We calculated the maximum atomic spin moment and density of states near the Fermi level of 11 point defects in crystals that contain cobalt with PBEsol in Quantum ESPRESSO. The table collects the results.

| crystal | crystal structure | defect | max. spin moment of an atom (μB) | DOS within 0.4 eV of the Fermi level (states/eV per atom) |
|---|---|---|---|---|
| AlCoCu | half-Heusler | 12.5% Zn | 0.864 | 1.158 |
| Co5Ni4Pd | P3m1 | 8.33% Fe | 2.583 | 1.031 |
| HfCoSi | Imm2 | Hf vacancy, −0.75% biaxial strain in the (110) plane, cell of 23 atoms | 0.001 | 0.696 |
| BeCo | CsCl type | As-doped, cell of 32 atoms | 0.298 | 0.901 |
| AlCo | WC type | Pt-doped, cell of 36 atoms | 0.738 | 0.694 |
| Co | hcp | Pt-doped, cell of 36 atoms | 1.726 | 0.895 |
| CoCu5 | P-3m1 | 5% Pd | 1.709 | 0.563 |
| TiCo | CsCl type | Zr-doped, cell of 32 atoms | 0.733 | 1.064 |
| Al2CoCu3 | R-3m | 16.7% Pt | 0.822 | 0.728 |
| Co2Pd | I4/mmm | 20% Cu | 1.790 | 0.954 |
| Fe2Co3Ni3 | P4mm | 16.7% Pt | 2.715 | 0.854 |

For these crystals, maximum atomic spin moment and density of states near the Fermi level are not clearly related.